Each row gives the calculated density of states near the Fermi level and work function for one of 7 sheets that contain titanium. The calculations used r2SCAN, run in VASP 6.6.1. The crystal structures were relaxed beforehand with PBE+D3(BJ).

| crystal | form | DOS within 0.2 eV of the Fermi level (states/eV per atom) | work function (eV) |
|---|---|---|---|
| TiSnSe2S2 | single layer | 0.18 | 5.998 |
| TiSnSe4 | 2 layers | 0.19 | 5.860 |
| TiSn2Se6 | single layer | 0.17 | 5.795 |
| TiBr3 | 2 layers | 0.74 | 5.230 |
| TiS2 | 4 layers | 0.08 | 5.924 |
| TiBrO | single layer | 0.53 | 4.860 |
| Hf2TiTe3Se3 | 2 layers | 0.20 | 4.964 |

Crystals with a larger work function tend to have a lower density of states near the Fermi level. TiSnSe2S2 and TiSn2Se6 depart from this. TiSnSe2S2 has the larger work function (5.998 eV against 5.795 eV), yet its density of states near the Fermi level is higher (0.18 states/eV per atom against 0.17 states/eV per atom). The density of states near the Fermi level ranges from 0.08 states/eV per atom for TiS2 to 0.74 states/eV per atom for TiBr3.